### Results for crystals that contain magnesium: density of states near the Fermi level, mean nearest-neighbour distance and formation energy

We calculated the density of states near the Fermi level, mean nearest-neighbour distance and formation energy of 15 crystals that contain magnesium with PBE. The runs were done in VASP. The table below collects the results. The calculations do not produce the mean atomic mass. We obtain it from the formula of each crystal.

```
crystal              DOS within 0.2 eV of the Fermi level (states/eV per atom)  mean nearest-neighbour distance (Å)  formation energy (eV/atom)  mean atomic mass (u)
Mg2B (rutile)                                                             0.36                                2.338                        0.38                  19.8
MgV2C2 (P4mm)                                                             0.56                                2.025                       -0.01                  30.0
Mg6AlSn (P-6m2)                                                           0.38                                3.097                       -0.05                  36.4
Mg3Sn (Cu3Au type)                                                        0.41                                3.174                       -0.14                  47.9
BaMg2Al2 (Cm)                                                             0.53                                2.941                       -0.09                  48.0
MgCu2SeS2 (P3m1)                                                          0.79                                2.341                       -0.45                  49.1
Mg3PbS4 (Pm-3m)                                                           0.02                                2.745                       -1.05                  51.0
BaSrMgReO6 (F-43m)                                                        0.39                                2.143                       -2.43                  53.1
Mg2CdSn2S5 (I4/mmm)                                                       0.15                                2.651                       -0.77                  55.9
MgCuAsBr (P4/mmm)                                                         0.61                                2.639                       -0.27                  60.7
MgAg (CsCl type)                                                          0.29                                2.887                       -0.25                  66.1
MgPd3 (Cmmm)                                                              0.67                                2.763                       -0.45                  85.9
Y2MgAg2Sn (P3m1)                                                          0.86                                2.907                       -0.38                  89.4
MgSnBi2 (R3m)                                                             0.20                                2.902                        0.01                 140.2
Mg2Hg3Pt3 (Pm)                                                            0.43                                2.763                       -0.29                 154.5
```

Among these crystals, the density of states near the Fermi level is highest for Y2MgAg2Sn (0.86 states/eV per atom). It is lowest for Mg3PbS4 (0.02 states/eV per atom). Knowing the mean atomic mass of a crystal here does not indicate its density of states near the Fermi level in any clear way.